**Table of maximum atomic spin moments for crystals of three elements**

The table below lists the maximum atomic spin moments of 8 crystals of three elements, calculated with LDA in SIESTA 5.4.2. The structures used here come from an earlier relaxation with PBEsol. Keep in mind that the mean atomic mass comes straight from the formula, not from the calculations.

| crystal | structure | mean atomic mass (u) | max. spin moment of an atom (μB) |
|---|---|---|---|
| CrCuS2 | R3m | 45 | 2.758 |
| VMnO4 | Cmmm | 28 | 2.444 |
| K3MoF6 | Fm-3m | 33 | 2.357 |
| Ga2Fe6C | P4/mmm | 54 | 2.240 |
| TaCrN2 | R-3m | 65 | 1.772 |
| Zn5NiO6 | P3m1 | 40 | 1.528 |
| AlCoRu | Cmcm | 62 | 1.312 |
| CoRu3Mo3 | R3m | 93 | 0.562 |

As a rule, the mean atomic mass goes down as the maximum atomic spin moment goes up, though not in every case. CrCuS2 and K3MoF6 go against this: CrCuS2 has a maximum atomic spin moment of 2.758 μB and K3MoF6 one of 2.357 μB, but the mean atomic mass is 45 u for CrCuS2 and 33 u for K3MoF6, so that of CrCuS2 is higher. Ga2Fe6C and Zn5NiO6 are a further exception. Ga2Fe6C has the larger maximum atomic spin moment (2.240 μB against 1.528 μB), yet its mean atomic mass is higher (54 u against 40 u). CrCuS2 has the largest maximum atomic spin moment in the table, at 2.758 μB, and CoRu3Mo3 the smallest, at 0.562 μB.